## Table of formation energy, density and volume per atom for crystals that contain molybdenum

The table below gives the formation energy, density and volume per atom of 10 crystals that contain molybdenum, as calculated with MACE-MPA-0 in MACE.

| crystal | formation energy (eV/atom) | density (g/cm³) | volume per atom (Å³) |
|---|---|---|---|
| NbW2Mo3 (C2/m) | −0.06 | 12.8 | 16.205 |
| TaMo3 (R-3m) | −0.08 | 11.9 | 16.312 |
| TaMoC2 (P4/mmm) | −0.25 | 11.5 | 10.871 |
| HfMoGe2 (Immm) | −0.18 | 10.2 | 17.139 |
| TiCo3Ru3Mo (P-4m2) | −0.10 | 9.8 | 13.147 |
| Ni2Pt2MoSi4 (P3m1) | −0.23 | 8.8 | 15.094 |
| ZrMo3N4 (P2/m) | −0.56 | 8.5 | 10.671 |
| Ta2Al12WMo (Pmmm) | −0.30 | 6.7 | 14.915 |
| TiMoC (I-4m2) | −0.40 | 6.6 | 13.028 |
| Ni2MoSi3 (R3m) | −0.19 | 5.9 | 13.886 |

The density ranges from 5.9 g/cm³ for Ni2MoSi3 to 12.8 g/cm³ for NbW2Mo3. The formation energy and the density broadly rise together: the crystals with a higher formation energy mostly have a higher density. An exception is seen with Ni2MoSi3 and ZrMo3N4: Ni2MoSi3 has the higher formation energy (−0.19 eV/atom against −0.56 eV/atom), yet its density (5.9 g/cm³) is lower than that of ZrMo3N4 (8.5 g/cm³).